Using CP2K at the LDA level, we obtain the mean nearest-neighbour distance and band gap for 8 sheets that contain bismuth. The table below summarizes them.

\begin{tabular}{lrrr}
\hline
crystal & form & mean nearest-neighbour distance (Å) & band gap (eV) \\
\hline
InBiPBr & single layer & 2.79 & 0.00 \\
GeSnBiSb3Se8 & single layer & 2.75 & 0.00 \\
GeBi2I2 & 2 layers & 3.03 & 0.00 \\
GeBi2Te3Se & single layer & 2.95 & 0.21 \\
InGeBiTe4 & single layer & 2.94 & 0.34 \\
Bi2Sb2Te5Se & 2 layers & 2.95 & 0.42 \\
BiSb3Te4Se2 & single layer & 2.96 & 0.67 \\
BiClO & single layer & 2.55 & 2.53 \\
\hline
\end{tabular}

We find no clear connection between the band gap and the mean nearest-neighbour distance of these crystals. The 4 crystals that contain germanium have a mean band gap of 0.14 eV, the others one of 0.90 eV.